**Computed volume per atom and minimum direct gap across crystals of four elements**

For 11 crystals of four elements, the volume per atom and minimum direct gap were calculated with PBE using CP2K 2026.2, and the table gives the results. No calculation enters the mean atomic mass, which the formula alone fixes. Volumes from PBE tend to be slightly above measured values, which makes densities slightly too low.

| crystal | structure | volume per atom (Å³) | minimum direct gap (eV) | mean atomic mass (u) |
|---|---|---|---|---|
| LaSc2S4Cl | P4/mmm | 28.855 | 0.6 | 49.1 |
| La2TaAlO7 | Cmmm | 14.724 | 0.8 | 54.3 |
| LaScIn2O6 | P-6m2 | 15.308 | 1.3 | 51.0 |
| LaNbPb2O6 | Fm-3m | 16.409 | 1.6 | 74.2 |
| LiYSeO | P3m1 | 19.267 | 1.9 | 47.7 |
| NaScSn2O6 | C2/m | 14.838 | 1.9 | 40.1 |
| KTi2BiO6 | I-42m | 12.138 | 2.0 | 44.0 |
| Li2Nb2PbO7 | I4/mmm | 12.353 | 2.1 | 43.2 |
| Y2VAlO7 | Cm | 14.400 | 2.7 | 33.4 |
| Mg4HfSiO8 | C2/m | 11.119 | 3.4 | 30.8 |
| SrHf2PbO6 | Pmm2 | 14.253 | 3.4 | 74.8 |

- The largest volume per atom in the table belongs to LaSc2S4Cl, at 28.855 Å³, and the smallest to Mg4HfSiO8, at 11.119 Å³.
- As the volume per atom increases, the minimum direct gap mostly decreases.
- The tendency fails for LiYSeO and La2TaAlO7. Although LiYSeO has the larger volume per atom, 19.267 Å³ against 14.724 Å³, its minimum direct gap of 1.9 eV is larger than the 0.8 eV of La2TaAlO7.